In the table below are the formation energy and band gap of 7 crystals of space group Cm. These values were not taken from elsewhere but calculated by us with r2SCAN+rVV10 in VASP 6.6.1. We list the mean atomic mass only for reference, since it follows from the chemical formula and not from the calculations.

```
crystal        formation energy (eV/atom)  mean atomic mass (u)  band gap (eV)
Al2B4AsN5                          -0.874                  20.2           0.00
Ga2B4AsN5                          -0.691                  27.3           0.00
In2B4AsN5                          -0.519                  34.8           0.00
GaInSbN                            -0.044                  80.1           0.00
GaInSbP                            -0.205                  84.3           0.00
Ge2Sb4Te7Se                        -0.117                 114.6           0.24
Bi3SbTe2Se2S2                      -0.363                 122.6           0.31
```

The table suggests that a higher formation energy goes, more often than not, with a higher mean atomic mass. The comparison between GaInSbN and Bi3SbTe2Se2S2 runs the other way. Although the formation energy of GaInSbN is higher, at -0.044 eV/atom against -0.363 eV/atom, its mean atomic mass is lower, at 80.1 u against 122.6 u. On average, the formation energy is -0.695 eV/atom among the 3 crystals that contain boron, compared with -0.182 eV/atom among the rest of the table. Among these crystals, GaInSbN has the highest formation energy, at -0.044 eV/atom, while Al2B4AsN5 has the lowest, at -0.874 eV/atom. The values Al2B4AsN5 -0.874 eV/atom, Ga2B4AsN5 -0.691 eV/atom, In2B4AsN5 -0.519 eV/atom show the formation energy rising with every step down the group of the one element that changes. Whether each of these crystals can be prepared is not something the calculations can answer, and a number of them exist only on paper.